# Survey of band gap on the k-point mesh and maximum atomic spin moment across crystals of space group R3 that contain oxygen

The following 11 crystals of space group R3 that contain oxygen were calculated with r2SCAN. The program was VASP. The table shows their band gap on the k-point mesh and maximum atomic spin moment. Before these calculations, all structures were relaxed with PBE+U. Zero stands for any gap under 0.1 eV.

| crystal | gap on the k-point mesh (eV) | max. spin moment of an atom (μB) |
|---|---|---|
| Mn3PO4F3 | 3.01 | 4.6 |
| Mn3AsO4F3 | 2.25 | 4.5 |
| MgTi2MnO6 | 2.07 | 4.5 |
| Al3FeB6O15 | 2.05 | 4.2 |
| Cr3InO6 | 1.96 | 3.0 |
| Mn3SbO4F3 | 1.96 | 4.5 |
| VMn3O4F3 | 1.48 | 4.5 |
| Na2VTeO6 | 0.92 | 0.9 |
| Ti2VCoO6 | 0.45 | 2.6 |
| V2MnCoO6 | 0.00 | 4.3 |
| CrCo3Bi4O12 | 0.00 | 2.9 |

On the whole, the maximum atomic spin moment is larger where the band gap on the k-point mesh is larger. This is a tendency, not a law. Compare Al3FeB6O15 and VMn3O4F3. The band gap on the k-point mesh of Al3FeB6O15 is larger, at 2.05 eV against 1.48 eV. Yet its maximum atomic spin moment is smaller: 4.2 μB against 4.5 μB. Another exception appears when Na2VTeO6 is compared with V2MnCoO6. Na2VTeO6 has a larger band gap on the k-point mesh (0.92 eV against 0.00 eV). Its maximum atomic spin moment is still smaller (0.9 μB against 4.3 μB). The mean band gap on the k-point mesh is 0.15 eV among the 3 crystals that contain cobalt. It is 1.96 eV among all other entries. A single element changes in the series Mn3PO4F3 3.01 eV, Mn3AsO4F3 2.25 eV, Mn3SbO4F3 1.96 eV, each time to the one below it. The band gap on the k-point mesh goes down each time.